**Values of maximum shift of a host atom and outward shift of the neighbours in antimony vacancies**

For 8 antimony vacancies, the table reports the maximum shift of a host atom and outward shift of the neighbours as calculated with PBEsol in the unnamed plane-wave code.

\begin{tabular}{lrrrr}
\hline
crystal & crystal structure & defect & max. shift of a host atom (Å) & mean outward shift of neighbours (Å) \\
\hline
Al6Sb3As2P & P3m1 & Sb vacancy (site 2 of 3), cell of 47 atoms & 0.46 & -0.34 \\
Ga2In2Sb3As & Cm & Sb vacancy (site 3 of 3), cell of 31 atoms & 1.14 & -0.31 \\
AlIn5Sb6 & Pmm2 & Sb vacancy (site 2 of 4), cell of 23 atoms & 0.65 & -0.14 \\
Al3GaSbN3 & – & Sb vacancy, sheet, cell of 31 atoms & 0.30 & 0.04 \\
NiSb2 & Pnnm & Sb vacancy, cell of 23 atoms & 0.22 & 0.06 \\
FeSbO4 & Cmmm & Sb vacancy, cell of 23 atoms & 0.25 & 0.21 \\
Ba2LaSbO6 & R-3 & Sb vacancy, cell of 39 atoms & 0.32 & 0.25 \\
AlB5Sb6 & P3m1 & Sb vacancy (site 3 of 6), cell of 47 atoms & 1.57 & 0.94 \\
\hline
\end{tabular}

No crystal here exceeds the Sb vacancy in AlB5Sb6 in maximum shift of a host atom (1.57 Å), and none falls below the Sb vacancy in NiSb2 (0.22 Å). Knowing the outward shift of the neighbours of a crystal here says little about its maximum shift of a host atom.